Table of Fermi velocity and density of states near the Fermi level for crystals of two elements

This page collects calculated Fermi velocity and density of states near the Fermi level for 11 crystals of two elements. The calculations were carried out in GPAW at the LDA level. Prior to these calculations, the structures were relaxed with r2SCAN+D3(BJ). The mean atomic mass is not a calculated result but follows from the formula.

| crystal | structure | mean Fermi velocity (×10⁵ m/s) | mean atomic mass (u) | DOS within 0.2 eV of the Fermi level (states/eV per atom) |
|---|---|---|---|---|
| PtSe2 | CdI2 type | 3.8 | 117.67 | 0.25 |
| HgF | zinc blende | 6.1 | 109.79 | 0.39 |
| AsS | NiAs type | 8.9 | 53.49 | 0.46 |
| SiTe2 | CdI2 type | 5.3 | 94.43 | 0.48 |
| NbS2 | R-3m | 4.2 | 52.34 | 0.63 |
| CuBr2 | C2/m | 3.6 | 74.45 | 0.65 |
| NbTe2 | CdI2 type | 4.2 | 116.04 | 0.68 |
| HgI | zinc blende | 3.9 | 163.75 | 0.75 |
| AsS | wurtzite | 3.6 | 53.49 | 0.76 |
| TaSe2 | R3m | 2.7 | 112.96 | 0.80 |
| YBr | P-3m1 | 2.0 | 84.41 | 1.38 |

The Fermi velocity of AsS (NiAs type), 8.9 ×10⁵ m/s, is the highest value in the table. At the other end, 2.0 ×10⁵ m/s is obtained for YBr. When the crystals are compared by Fermi velocity, those with the higher values are mostly found to have a lower density of states near the Fermi level. SiTe2 and PtSe2 go against this. Although the Fermi velocity of SiTe2 (5.3 ×10⁵ m/s) is higher than that of PtSe2 (3.8 ×10⁵ m/s), a higher density of states near the Fermi level is obtained for SiTe2: 0.48 states/eV per atom against 0.25 states/eV per atom. The tendency is also broken by HgI and CuBr2. With 3.9 ×10⁵ m/s, the Fermi velocity of HgI is higher than the 3.6 ×10⁵ m/s of CuBr2, whereas its density of states near the Fermi level of 0.75 states/eV per atom is higher than the 0.65 states/eV per atom of CuBr2. The mean Fermi velocity is 5.6 ×10⁵ m/s for the 3 crystals that contain sulfur and 4.0 ×10⁵ m/s for all others.